Crystals of space group R-3m: density, volume per atom, band gap and effective electron mass

Here we collect 8 crystals of space group R-3m together with their density, volume per atom, band gap and effective electron mass. Every value was calculated with PBE, using CP2K.

| crystal | density (g/cm³) | volume per atom (Å³) | band gap (eV) | electron mass (mₑ) |
|---|---|---|---|---|
| LaY3Zr4O14 | 5.50 | 13.65 | 3.18 | 0.74 |
| ScAgO2 | 5.41 | 14.19 | 2.05 | 0.56 |
| LuAgO2 | 8.10 | 16.13 | 1.99 | 0.47 |
| BaMgS2 | 3.75 | 24.97 | 2.01 | 0.46 |
| CsNaCl2 | 2.84 | 33.10 | 4.50 | 0.41 |
| BaPb3Se2S2 | 6.72 | 30.28 | 0.85 | 0.20 |
| Ge2C3 | 5.35 | 11.26 | 0.34 | 0.18 |
| LiAsSe2 | 4.73 | 21.05 | 0.79 | 0.16 |

Crystals with a larger effective electron mass mostly have a larger band gap as well. One exception: ScAgO2 has a larger effective electron mass than CsNaCl2 (0.56 mₑ against 0.41 mₑ), while its band gap is smaller (2.05 eV against 4.50 eV). The band gap ranges from 0.34 eV for Ge2C3 up to 4.50 eV for CsNaCl2. Measured band gaps are usually larger than those calculated with PBE.